# The distance to the site's neighbours and maximum atomic spin moment of selected point defects in crystals that contain tungsten, as calculated

The data set covers 10 point defects in crystals that contain tungsten. For each of them the distance to the site's neighbours and maximum atomic spin moment were calculated in VASP with PBE+D3(BJ), and the results are listed in the table.

| crystal | crystal structure | defect | mean distance to neighbours (Å) | max. spin moment of an atom (μB) |
|---|---|---|---|---|
| WMo3S8 | Imm2 | Fe-doped, cell of 24 atoms | 2.32 | 1.76 |
| WMoSe2S2 | P3m1 | Fe-doped, cell of 24 atoms | 2.39 | 1.77 |
| V2W2TeS7 | P3m1 | 4.76% P | 2.43 | 0.75 |
| VWS4 | P-6m2 | 25% Br | 2.51 | 0.00 |
| WSnSe4 | P-6m2 | V-doped, cell of 24 atoms | 2.48 | 0.49 |
| WS2 | P6_3/mmc | Fe-doped, cell of 24 atoms | 2.33 | 1.74 |
| VWSe2S2 | P-6m2 | Bi-doped, cell of 24 atoms | 2.89 | 0.18 |
| W4Se3S5 | Pm | 12.5% In | 2.61 | 0.11 |
| VWO4 | P-6m2 | N-doped, cell of 24 atoms | 1.91 | 0.69 |
| W3MoS8 | Pmm2 | Fe-doped, cell of 24 atoms | 2.33 | 1.74 |

Among the crystals listed, the largest maximum atomic spin moment belongs to Fe-doped WMoSe2S2 (1.77 μB) and the smallest maximum atomic spin moment to VWS4 with 25% Br (0.00 μB). Looking at the distance to the site's neighbours and the maximum atomic spin moment side by side, one tends to fall as the other rises: a larger distance to the site's neighbours mostly comes with a smaller maximum atomic spin moment. One departure from this trend is Fe-doped WMoSe2S2: its distance to the site's neighbours of 2.39 Å is larger than that of N-doped VWO4 (1.91 Å), yet its maximum atomic spin moment, 1.77 μB, is larger than the 0.69 μB of N-doped VWO4. The 3 crystals that contain molybdenum have a mean maximum atomic spin moment of 1.76 μB, compared with 0.57 μB for the rest.